Films that contain silver: surface energy and mean nearest-neighbour distance

Calculations with MACE-MPA-0+D3(BJ) in MACE provided the surface energy and mean nearest-neighbour distance of 14 films that contain silver, which are summarized in the table below.

| crystal | crystal structure | film | surface energy (J/m²) | mean nearest-neighbour distance (Å) |
|---|---|---|---|---|
| RbHfAgTe3(001) | P2_1/m | 10.0 Å | 0.426 | 2.934 |
| AgCl(001) | rock salt | 11.2 Å | 0.363 | 2.760 |
| AgBiS2(11-20) | R-3m | 6.0 Å | 0.805 | 2.659 |
| CdAg2SiTe4(100) | I-42m | 15.7 Å | 0.614 | 2.620 |
| Ag2Se(100) | P2_12_12_1 | 9.0 Å | 0.628 | 2.581 |
| InCdAgSe3(010) | Cm | 6.4 Å | 0.475 | 2.575 |
| InAgS2(110) | I-42d | 4.1 Å | 0.520 | 2.439 |
| AgP2(001) | P2_1/c | 10.7 Å | 1.198 | 2.258 |
| NaAgO(110) | I4/mmm | 6.6 Å | 0.547 | 2.161 |
| LaAgO2(11-20) | P6_3/mmc | 9.6 Å | 0.982 | 2.130 |
| NaSc2AgO4(010) | C2/m | 4.8 Å | 1.718 | 2.089 |
| Ag2O(111) | Pn-3m | 5.4 Å | 0.760 | 2.088 |
| RhAgO2(10-10) | P6_3/mmc | 7.9 Å | 1.199 | 2.037 |
| Ag2O3(010) | Fdd2 | 12.8 Å | 1.077 | 2.018 |

When the crystals are compared pairwise, the one with the higher surface energy mostly has the smaller mean nearest-neighbour distance. An exception is found in AgBiS2(11-20) and InAgS2(110). The surface energy is 0.805 J/m² for AgBiS2(11-20) and 0.520 J/m² for InAgS2(110), so AgBiS2(11-20) has the higher surface energy, while its mean nearest-neighbour distance, 2.659 Å, is larger than that of InAgS2(110), 2.439 Å. A further exception appears for AgP2(001) and Ag2O(111). Here AgP2(001) has a higher surface energy, 1.198 J/m² compared with 0.760 J/m², but a mean nearest-neighbour distance that is larger, 2.258 Å compared with 2.088 Å. Of all entries, Ag2O3(010) shows the smallest mean nearest-neighbour distance, 2.018 Å, and RbHfAgTe3(001) the largest, 2.934 Å.